The data cover 9 crystals of two elements. Their mean nearest-neighbour distance and minimum optical phonon frequency were computed in MACE 0.3.16 at the MACE-MPA-0 level.

\begin{tabular}{lrrr}
\hline
crystal & structure & mean nearest-neighbour distance (Å) & min. optical phonon at Γ (cm⁻¹) \\
\hline
Nb3Mo & Fm-3m & 2.8342 & 174.6 \\
LiBi & P4/mmm & 3.1953 & 157.9 \\
Al3Cu & C2/m & 2.6761 & 77.6 \\
Al3Ge & P6\_3/mmc & 2.8391 & 55.8 \\
Ni2Au & C2/m & 2.5772 & 53.5 \\
WPb2 & P6\_222 & 3.0083 & 37.8 \\
Ti2Nb & Cmcm & 2.7619 & -45.5 \\
Sn5Te4 & I4/mmm & 3.1554 & -49.5 \\
NiRu7 & Im-3m & 2.6298 & -221.4 \\
\hline
\end{tabular}

The mean nearest-neighbour distance ranges from 2.5772 Å for Ni2Au to 3.1953 Å for LiBi. In this table, the mean nearest-neighbour distance does not follow the minimum optical phonon frequency in any clear way. In this table, a negative phonon frequency stands for an imaginary one. Such a mode indicates that the structure is unstable as given.